## Shear modulus, formation energy and bulk modulus in a set of crystals that contain indium

The shear modulus, formation energy and bulk modulus shown here for 8 crystals that contain indium were obtained by calculation, with PET-OMAD-S as the method and UPET as the program.

```
crystal          structure  shear modulus (GPa)  formation energy (eV/atom)  bulk modulus (GPa)
Ga4InN5                R3m                 84.7                       −0.44              165.33
Lu2Ga3In3             Pmm2                 26.1                       −0.41               64.85
InAuBi        half-Heusler                  2.5                       −0.10               69.04
LuScIn2N4             P2/m                107.1                       −0.84              191.77
Sc2AlGaIn2N6            Cm                 60.4                       −0.92              151.77
Al2GaIn2N5           I-4m2                 76.3                       −0.67              164.50
AlGa2InSb4            Pmm2                 24.2                       −0.10               46.62
In4As3P              I-42m                 26.9                       −0.20               55.44
```

Averaged over the 4 crystals that contain nitrogen, the formation energy comes to −0.72 eV/atom. For the remaining crystals the mean is −0.20 eV/atom. There is an inverse tendency here: a higher shear modulus usually comes with a lower formation energy. One exception is Ga4InN5 compared with Sc2AlGaIn2N6. Although the shear modulus of Ga4InN5 is higher, at 84.7 GPa against 60.4 GPa, its formation energy of −0.44 eV/atom is higher than the −0.92 eV/atom of Sc2AlGaIn2N6. Whether all of these crystals can be made is not something such calculations reveal. Some of them exist only on paper.